The ionisation energy, band gap, mean nearest-neighbour distance and surface energy shown here for 19 films that contain tellurium were not measured but calculated, with PBE as implemented in VASP 6.6.1.

| crystal | crystal structure | film | ionisation energy (eV) | band gap (eV) | mean nearest-neighbour distance (Å) | surface energy (J/m²) |
|---|---|---|---|---|---|---|
| InCuTe2(11-20) | P3m1 | 8.8 Å | 4.54 | 0.3 | 2.6232 | 0.210 |
| SnTe(001) | rock salt | 16.0 Å | 4.22 | 0.4 | 3.0705 | 0.162 |
| InTe(101) | I4/mcm | 11.1 Å | 4.65 | 0.5 | 2.9049 | 0.287 |
| HgTe(10-10) | P3_121 | 9.6 Å | 4.77 | 0.6 | 2.7494 | 0.282 |
| SnPb4Te4Se(100) | Imm2 | 9.1 Å | 4.51 | 0.7 | 3.0047 | 0.180 |
| InSbTe3(010) | Cc | 8.2 Å | 5.30 | 0.9 | 2.8006 | 0.101 |
| HgZnTe2(11-20) | R3m | 9.1 Å | 5.13 | 1.0 | 2.6883 | 0.134 |
| In2TeC(11-20) | R3m | 4.0 Å | 5.00 | 1.0 | 2.3168 | 0.366 |
| ZnHgTeS(11-20) | R3m | 6.5 Å | 5.47 | 1.1 | 2.4405 | 0.208 |
| Cd3TeSeS(010) | Imm2 | 8.9 Å | 5.43 | 1.2 | 2.6201 | 0.236 |
| CdTe(10-10) | wurtzite | 12.1 Å | 5.31 | 1.2 | 2.8161 | 0.181 |
| Cd5TeSe4(100) | I-4m2 | 6.7 Å | 5.41 | 1.2 | 2.6605 | 0.272 |
| Sb2Te2Se(010) | Cm | 4.2 Å | 4.98 | 1.5 | 2.7049 | 0.126 |
| SrPbTe2(11-20) | R-3m | 9.4 Å | 4.65 | 1.6 | 3.1233 | 0.367 |
| HgWTeO6(100) | P-42_1m | 8.0 Å | 7.43 | 2.2 | 1.8733 | 0.354 |
| RbKLa2Te4(010) | C2/m | 4.7 Å | 4.94 | 2.4 | 3.2047 | 0.339 |
| Mg4Te3Se(010) | Cm | 9.0 Å | 5.90 | 2.5 | 2.6658 | 0.286 |
| CsLiTeO4(100) | I-4 | 15.1 Å | 6.74 | 2.6 | 2.0268 | 0.229 |
| ZnTe(11-20) | wurtzite | 4.4 Å | 5.62 | 2.7 | 2.5929 | 0.169 |

- Of the crystals in the table, ZnTe(11-20) had the largest band gap, at 2.7 eV, and InCuTe2(11-20) the smallest, at 0.3 eV.
- In most cases, a higher ionisation energy was accompanied by a larger band gap.
- This did not hold for ZnHgTeS(11-20) and RbKLa2Te4(010). The ionisation energy of ZnHgTeS(11-20), 5.47 eV, exceeded that of RbKLa2Te4(010), 4.94 eV, but the band gap of ZnHgTeS(11-20) was smaller, at 1.1 eV against 2.4 eV.
- InSbTe3(010) and SrPbTe2(11-20) also departed from the tendency: the ionisation energy of InSbTe3(010) was higher (5.30 eV compared with 4.65 eV), but its band gap (0.9 eV) was smaller than the band gap of SrPbTe2(11-20) (1.6 eV).
- For In2TeC(11-20) and RbKLa2Te4(010), the ionisation energy nearly coincided (5.00 eV against 4.94 eV), but the band gap did not (1.0 eV against 2.4 eV).
- The 4 crystals that contain indium had a mean band gap of 0.7 eV, against 1.5 eV for the others.